Crystals that contain indium: calculated effective hole mass, effective electron mass and band gap

We compute the effective hole mass, effective electron mass and band gap of 7 crystals that contain indium with r2SCAN+rVV10, using the unnamed code, and collect the results in the table below. The crystal structures come from a prior relaxation with PBEsol.

```
crystal              hole mass (mₑ)  electron mass (mₑ)  band gap (eV)
Sc3Ga2InN6 (Cm)               0.698                0.49           1.80
Lu3InN4 (C2/c)                0.488                0.32           1.37
BaHfIn2O6 (P4/mmm)            0.746                0.63           1.37
Sc4Al2GaInN8 (P2/m)           0.324                0.32           1.26
AlIn4As2P3 (R3m)              0.160                0.07           0.87
AlIn6As7 (I-4m2)              0.073                0.03           0.39
Al2GaInBP5 (R3m)              0.343                0.21           0.36
```

A larger effective hole mass mostly goes with a larger effective electron mass in this set. Compared with Sc4Al2GaInN8, Al2GaInBP5 has a larger effective hole mass (0.343 mₑ against 0.324 mₑ), yet a smaller effective electron mass (0.21 mₑ against 0.32 mₑ), contrary to the trend. We split the table into the 4 crystals that contain aluminium and the others. Their mean effective electron mass is 0.16 mₑ and 0.48 mₑ, respectively. BaHfIn2O6 has the largest effective electron mass in the table (0.63 mₑ), and AlIn6As7 has the smallest effective electron mass (0.03 mₑ).